### Crystals that contain selenium: calculated formation energy and elastic constant C12

The table below lists the formation energy and elastic constant C12 of 12 crystals that contain selenium, all calculated with PBE in VASP.

| crystal | structure | formation energy (eV/atom) | C12 (GPa) |
|---|---|---|---|
| FeSe | NiAs type | −0.09 | 58.6 |
| AlInCu2Se4 | P-3m1 | −0.36 | 28.1 |
| CdSe | rock salt | −0.47 | 39.8 |
| CdSe | P3_221 | −0.51 | 19.0 |
| Zn3Te2Se | P3m1 | −0.52 | 30.9 |
| TaCdSe2 | P-6m2 | −0.58 | 24.4 |
| Cd2SeS | P-4m2 | −0.62 | 28.8 |
| MgPb2Se3 | P-3m1 | −0.76 | 33.8 |
| Li3PSe4 | I-42m | −0.77 | 19.3 |
| Mg3Te2Se | P3m1 | −0.98 | 27.3 |
| Mg4ZnSe5 | I4/m | −1.06 | 37.3 |
| Sc3CuSe2S3 | P-62m | −1.20 | 57.2 |

Within this set, knowing the formation energy of a crystal said little about its elastic constant C12. The elastic constant C12 ranged from 19.0 GPa for CdSe (P3_221) to 58.6 GPa for FeSe, so these two crystals had the lowest and the highest elastic constant C12 in the set.